Below you'll find outward shift of the neighbours, maximum shift of a host atom and defect formation energy of 10 point defects in crystals that contain silicon, as calculated with PET-OMat-S in UPET.

```json
[
  {"crystal": "Mg2SiSnN4", "crystal structure": "I-4", "defect": "Mg-on-Si antisite, cell of 32 atoms", "mean outward shift of neighbours (Å)": 0.3, "max. shift of a host atom (Å)": 0.27, "defect formation energy (eV)": 5.55},
  {"crystal": "Pd2Si", "crystal structure": "P-62m", "defect": "Pd-on-Si antisite (site 2 of 2), cell of 27 atoms", "mean outward shift of neighbours (Å)": 0.1, "max. shift of a host atom (Å)": 0.16, "defect formation energy (eV)": 4.42},
  {"crystal": "Ge2SiN4", "crystal structure": "Imma", "defect": "Ge-on-Si antisite, cell of 28 atoms", "mean outward shift of neighbours (Å)": 0.1, "max. shift of a host atom (Å)": 0.08, "defect formation energy (eV)": 2.53},
  {"crystal": "Si2Sn3", "crystal structure": "Cm", "defect": "Sn vacancy (site 1 of 6), cell of 29 atoms", "mean outward shift of neighbours (Å)": -0.7, "max. shift of a host atom (Å)": 2.58, "defect formation energy (eV)": 2.36},
  {"crystal": "Si2GeN4", "crystal structure": "Pm", "defect": "Ge-on-Si antisite (site 2 of 4), cell of 28 atoms", "mean outward shift of neighbours (Å)": 0.1, "max. shift of a host atom (Å)": 0.09, "defect formation energy (eV)": 2.33},
  {"crystal": "Si3GeC2", "crystal structure": "P3m1", "defect": "Ge-on-C antisite (site 2 of 2), cell of 24 atoms", "mean outward shift of neighbours (Å)": 0.4, "max. shift of a host atom (Å)": 0.37, "defect formation energy (eV)": 1.04},
  {"crystal": "CrSi2", "crystal structure": "I4/mmm", "defect": "Cr-on-Si antisite, cell of 27 atoms", "mean outward shift of neighbours (Å)": 0.0, "max. shift of a host atom (Å)": 0.03, "defect formation energy (eV)": 1.02},
  {"crystal": "SiO2", "crystal structure": "P4_12_12", "defect": "O vacancy, cell of 23 atoms", "mean outward shift of neighbours (Å)": -0.3, "max. shift of a host atom (Å)": 0.82, "defect formation energy (eV)": 0.87},
  {"crystal": "Si5Sn3", "crystal structure": "P-43m", "defect": "Sn-on-Si antisite (next to 1 Si and 3 Sn), cell of 32 atoms", "mean outward shift of neighbours (Å)": 0.2, "max. shift of a host atom (Å)": 0.18, "defect formation energy (eV)": 0.36},
  {"crystal": "BaPtSi3", "crystal structure": "I4mm", "defect": "Pt-on-Si antisite (5-fold site), cell of 25 atoms", "mean outward shift of neighbours (Å)": 0.1, "max. shift of a host atom (Å)": 0.20, "defect formation energy (eV)": -0.86}
]
```

The largest maximum shift of a host atom in the table belongs to the Sn vacancy in Si2Sn3 at 2.58 Å, and the smallest to the Cr-on-Si antisite in CrSi2 at 0.03 Å. There's no obvious connection between maximum shift of a host atom and outward shift of the neighbours in these numbers. Splitting the table, the 3 crystals that contain tin average 1.01 Å in maximum shift of a host atom, and the others 0.25 Å. Each defect is neutral, and the energies assume atoms are exchanged with the pure elements.